I calculated the Fermi velocity and volume per atom for 11 crystals with the Heusler structure with PBE, using Quantum ESPRESSO 7.5, and list the results below.

| crystal | mean Fermi velocity (×10⁵ m/s) | volume per atom (Å³) |
|---|---|---|
| Co2NiGe | 2.44 | 11.4 |
| Al2CoIr | 3.51 | 12.8 |
| Co2PdGe | 2.77 | 12.8 |
| Co2PtGe | 2.54 | 13.0 |
| Ni2CuSn | 6.08 | 13.4 |
| MgAlRh2 | 7.98 | 14.2 |
| TaNbSi2 | 4.70 | 15.7 |
| InNi2Sn | 7.71 | 15.9 |
| TaWMo2 | 7.17 | 16.3 |
| LiAg2Ge | 9.86 | 16.6 |
| Ca2LiMg | 4.40 | 31.4 |

At the top end of volume per atom is Ca2LiMg with 31.4 Å³. At the bottom end is Co2NiGe with 11.4 Å³. Where the Fermi velocity is higher, the volume per atom tends to be larger too. The tendency does not hold for MgAlRh2 and Ca2LiMg. Although MgAlRh2 has the higher Fermi velocity, 7.98 ×10⁵ m/s compared with 4.40 ×10⁵ m/s, its volume per atom of 14.2 Å³ is smaller than the 31.4 Å³ of Ca2LiMg. The 4 crystals that contain cobalt have a mean volume per atom of 12.5 Å³, against 17.6 Å³ for the others. I find a steady increase in volume per atom as one element moves down its group: Co2NiGe 11.4 Å³, Co2PdGe 12.8 Å³, Co2PtGe 13.0 Å³.